This table gives density, elastic constant C12, elastic constant C13 and Young's modulus for 14 crystals that contain boron. The values are not measured. They were calculated with PET-MAD-S 1.6, using UPET 0.3.1.

| crystal | structure | density (g/cm³) | C12 (GPa) | C13 (GPa) | Young's modulus (GPa) |
|---|---|---|---|---|---|
| AlInB2Sb4 | P-4m2 | 5.51 | 33 | 47.7 | 93 |
| B4As2PN | R3m | 4.39 | 177 | 52.1 | 218 |
| B4PN3 | P3m1 | 3.38 | 118 | 94.7 | 565 |
| Nb5MoB3C3 | P3m1 | 7.47 | 206 | 271.7 | 264 |
| MoB2 | P6_3/mmc | 7.12 | 101 | 127.6 | 472 |
| ScBSe3 | I-4m2 | 4.71 | 71 | 30.1 | 109 |
| B5SbAsP3 | R3m | 4.29 | 68 | 42.2 | 300 |
| Sc3BN4 | I4/mmm | 3.99 | 80 | 131.3 | 307 |
| GaB2SbAs2 | P3m1 | 5.56 | 46 | 38.9 | 167 |
| AlGa4BN6 | P3m1 | 5.37 | 200 | 99.7 | 205 |
| VGe2B | P3m1 | 5.67 | 71 | 29.6 | 84 |
| Sc2BN3 | I4/mmm | 3.67 | 19 | 71.2 | 212 |
| Na2AlBC2 | P-6m2 | 2.42 | 196 | 0.4 | 101 |
| Ga2InB2N5 | I-4m2 | 6.00 | 67 | 165.7 | 318 |

Of all crystals in the table, B4PN3 has the highest Young's modulus and VGe2B the lowest. The table shows a tendency for the elastic constant C13 to increase with the Young's modulus. Some crystals do not fit this tendency.

B4PN3 and Nb5MoB3C3 do not follow this tendency. B4PN3 has the higher Young's modulus (565 GPa against 264 GPa), but its elastic constant C13 is lower (94.7 GPa against 271.7 GPa). A further exception is B5SbAsP3 compared with AlGa4BN6. The Young's modulus of B5SbAsP3 is higher (300 GPa versus 205 GPa), while its elastic constant C13 is lower (42.2 GPa versus 99.7 GPa). The mean Young's modulus is 361 GPa for the 3 crystals that contain phosphorus and 212 GPa for the crystals that do not.

Whether each of these crystals can be made is not something this kind of calculation can tell. Some of them exist only on paper.